Data set of films that contain tin with band gap and ionisation energy

The data set covers 6 films that contain tin. For each of them it gives the band gap and ionisation energy, calculated with PBE using VASP.

\begin{tabular}{lrrrr}
\hline
crystal & crystal structure & film & band gap (eV) & ionisation energy (eV) \\
\hline
Si2SnC3(100) & Imm2 & 6.5 Å & 0.4 & 5.1 \\
GeSn(110) & zinc blende & 4.3 Å, H-capped & 1.4 & 4.9 \\
La2NiSnO6(010) & P2\_1/c & 8.7 Å & 0.7 & 4.8 \\
SnPb4SeS4(100) & I4mm & 8.5 Å & 1.2 & 4.6 \\
SiSn(10-10) & wurtzite & 11.1 Å, H-capped & 0.8 & 4.5 \\
Ge3Sn2(100) & C2/m & 12.5 Å, H-capped & 0.2 & 4.5 \\
\hline
\end{tabular}

Sorting the entries by ionisation energy does not put them in any recognisable order of band gap. Of all entries, GeSn(110) has the largest band gap (1.4 eV) and Ge3Sn2(100) the smallest (0.2 eV).